**Calculated mean nearest-neighbour distance, effective hole mass, band gap and effective electron mass of crystals of space group I-4**

For 9 crystals of space group I-4, we calculated the mean nearest-neighbour distance, effective hole mass, band gap and effective electron mass with r2SCAN, using VASP, and the results are collected in the table below.

| crystal | mean nearest-neighbour distance (Å) | hole mass (mₑ) | band gap (eV) | electron mass (mₑ) |
|---|---|---|---|---|
| ScHf2TaO8 | 1.997 | 1.75 | 4.21 | 1.769 |
| Zr2HfTiO8 | 1.973 | 1.67 | 3.86 | 2.749 |
| Li2GaInS4 | 2.345 | 0.71 | 3.13 | 0.353 |
| Al2HgS4 | 2.302 | 1.58 | 2.49 | 0.278 |
| Zn2SiSnP4 | 2.320 | 0.26 | 1.49 | 0.404 |
| Ga2HgSe4 | 2.460 | 0.29 | 1.38 | 0.139 |
| AlGaCu2Te4 | 2.593 | 0.25 | 0.96 | 0.231 |
| AlCdAgHgTe4 | 2.709 | 0.26 | 0.92 | 0.088 |
| AlTlCdTe4 | 2.705 | 0.25 | 0.71 | 0.366 |

The mean nearest-neighbour distance and the band gap largely run against each other, so a larger mean nearest-neighbour distance mostly comes with a smaller band gap. Compare ScHf2TaO8 with Zr2HfTiO8. The mean nearest-neighbour distance is larger for ScHf2TaO8 (1.997 Å against 1.973 Å), but the band gap of ScHf2TaO8 is larger (4.21 eV against 3.86 eV). Li2GaInS4 and Zn2SiSnP4 have nearly the same mean nearest-neighbour distance (2.345 Å and 2.320 Å), but their band gap differs clearly, at 3.13 eV and 1.49 eV.